## Table of volume per atom and formation energy for crystals of three elements

This section reports the volume per atom and formation energy of 11 crystals of three elements. The values were calculated with MACE, using MACE-MPA-0.

| crystal | volume per atom (Å³) | formation energy (eV/atom) |
|---|---|---|
| Pb5SeS4 (R-3m) | 27.8 | −0.548 |
| Na3SbSe4 (I-43m) | 27.3 | −0.747 |
| Zr2SiPb (Pmn2_1) | 21.4 | −0.385 |
| LuAl7Au3 (R-3c) | 17.9 | −0.491 |
| Mo2AsP (Pmn2_1) | 15.4 | −0.444 |
| Al5CoPd3 (Imm2) | 14.3 | −0.631 |
| Zr2HfN3 (C2/m) | 12.0 | −1.777 |
| HfFeB (P-62m) | 11.8 | −0.617 |
| ZrVN2 (R-3m) | 10.4 | −1.299 |
| TiGa3O6 (R3) | 10.3 | −2.224 |
| HfSiO4 (P2_1/c) | 10.1 | −3.128 |

In general, the volume per atom is larger where the formation energy is higher. This does not hold for Mo2AsP compared with Na3SbSe4. With a higher formation energy, −0.444 eV/atom versus −0.747 eV/atom, Mo2AsP nonetheless has a smaller volume per atom, 15.4 Å³ versus 27.3 Å³. A further exception is found for Zr2SiPb and Pb5SeS4: Zr2SiPb has the higher formation energy (−0.385 eV/atom against −0.548 eV/atom), yet its volume per atom is smaller than that of Pb5SeS4 (21.4 Å³ against 27.8 Å³). The formation energies range from −3.128 eV/atom for HfSiO4 to −0.385 eV/atom for Zr2SiPb. Separating the 3 crystals that contain hafnium from the others gives mean formation energies of −1.841 eV/atom and −0.846 eV/atom, respectively.